### Crystals with the cubic perovskite structure: elastic constant C11, effective hole mass, elastic constant C12 and shear modulus

Here are calculated elastic constant C11, effective hole mass, elastic constant C12 and shear modulus for 9 crystals with the cubic perovskite structure. The calculations were done with r2SCAN in VASP 6.6.1.

| crystal | C11 (GPa) | hole mass (mₑ) | C12 (GPa) | shear modulus (GPa) |
|---|---|---|---|---|
| CaSiO3 | 390.93 | 0.88 | 170 | 171 |
| LaScO3 | 349.50 | 0.75 | 83 | 97 |
| SnSiO3 | 313.00 | 0.41 | 187 | 131 |
| CsGeCl3 | 64.08 | 0.09 | 14 | 17 |
| CsPbCl3 | 58.72 | 0.21 | 8 | 11 |
| TlPbBr3 | 55.64 | 0.16 | 7 | 8 |
| CsPbBr3 | 50.32 | 0.17 | 7 | 9 |
| CsGeI3 | 44.07 | 0.05 | 9 | 13 |
| CsSnI3 | 41.88 | 0.05 | 5 | 9 |

Where the elastic constant C11 is higher, the effective hole mass is usually larger too. CsGeCl3 does not fit the trend. Compared with CsPbBr3, its elastic constant C11 is higher (64.08 GPa against 50.32 GPa), while its effective hole mass is smaller (0.09 mₑ against 0.17 mₑ).